**Volume per atom and maximum atomic spin moment across crystals that contain lead**

Calculations with r2SCAN in the unnamed code supplied the volume per atom and maximum atomic spin moment shown for the 10 crystals that contain lead in this table. Unlike the other columns, the mean atomic mass comes from the formula alone and not from the calculations.

| crystal | structure | volume per atom (Å³) | mean atomic mass (u) | max. spin moment of an atom (μB) |
|---|---|---|---|---|
| Fe2SnPbO6 | P4/mmm | 11.37 | 53.36 | 3.2 |
| MnPbO2 | Cmcm | 17.83 | 73.53 | 3.0 |
| EuPb3 | P4/mmm | 29.90 | 193.39 | 6.9 |
| VPb2O4 | I4/mmm | 13.52 | 75.62 | 0.9 |
| Ta2AlRuPb4O12 | I4/mmm | 12.58 | 75.54 | 0.6 |
| TaFePb2O6 | I4/m | 12.77 | 74.72 | 4.1 |
| Ta2FeRuPb4O12 | I4/mmm | 12.89 | 76.98 | 3.7 |
| Ti2NbPbO6 | P4/mmm | 11.72 | 49.18 | 1.7 |
| CuPb2TeO6 | I4/m | 12.95 | 70.15 | 0.7 |
| TaRuPb2O6 | P4/mmm | 12.93 | 79.24 | 0.6 |

Plotted against each other, the volume per atom and the maximum atomic spin moment of these crystals scatter without a clear trend. Although TaFePb2O6 and CuPb2TeO6 are almost equal in volume per atom (12.77 Å³ and 12.95 Å³), they differ markedly in maximum atomic spin moment (4.1 μB and 0.7 μB).